### Crystals that contain aluminium: elastic constant C44, maximum zone-centre phonon frequency without LO shift and volume per atom

For 12 crystals that contain aluminium, the elastic constant C44, maximum zone-centre phonon frequency without LO shift and volume per atom were calculated with MACE-MPA-0 in MACE and collected in the table below.

```
crystal    structure  C44 (GPa)  max. phonon at Γ, no LO shift (cm⁻¹)  volume per atom (Å³)
ZnAlPt6       P4/mmm     102.46                                195.60                  15.1
AlCu       CsCl type      59.90                                223.67                  13.2
LaTiAl2O6     P4/mmm      96.38                                889.47                  10.4
AlPtMo6         Pm-3      68.86                                298.89                  15.7
Li2LaAl3      P6/mmm      46.21                                468.37                  19.4
Al2CuRh         P4mm      74.04                                269.52                  14.0
AlCo2Ni        P-6m2      73.93                                333.92                  11.6
SrAlSn      P6_3/mmc      32.39                                270.97                  28.7
Al5BSb6         P3m1      22.38                                445.59                  28.0
Al3CuPtIr       P4mm      91.09                                345.28                  13.7
AlInS3          R-3c      24.02                                351.62                  19.7
AlIn       CsCl type       2.73                                148.03                  21.9
```

- The largest volume per atom in the table belonged to SrAlSn (28.7 Å³), the smallest to LaTiAl2O6 (10.4 Å³).
- In most pairs of crystals, the one with the larger volume per atom had the lower elastic constant C44.
- ZnAlPt6 and AlCo2Ni did not fit this. The volume per atom of ZnAlPt6 was larger (15.1 Å³ against 11.6 Å³), but its elastic constant C44, 102.46 GPa, was higher than the 73.93 GPa of AlCo2Ni.
- Likewise, Al2CuRh had a larger volume per atom than AlCu, 14.0 Å³ compared with 13.2 Å³. Its elastic constant C44, at 74.04 GPa, was nevertheless higher than the 59.90 GPa recorded for AlCu.
- The mean volume per atom was 13.6 Å³ for the 3 crystals that contain copper and 18.9 Å³ for the rest.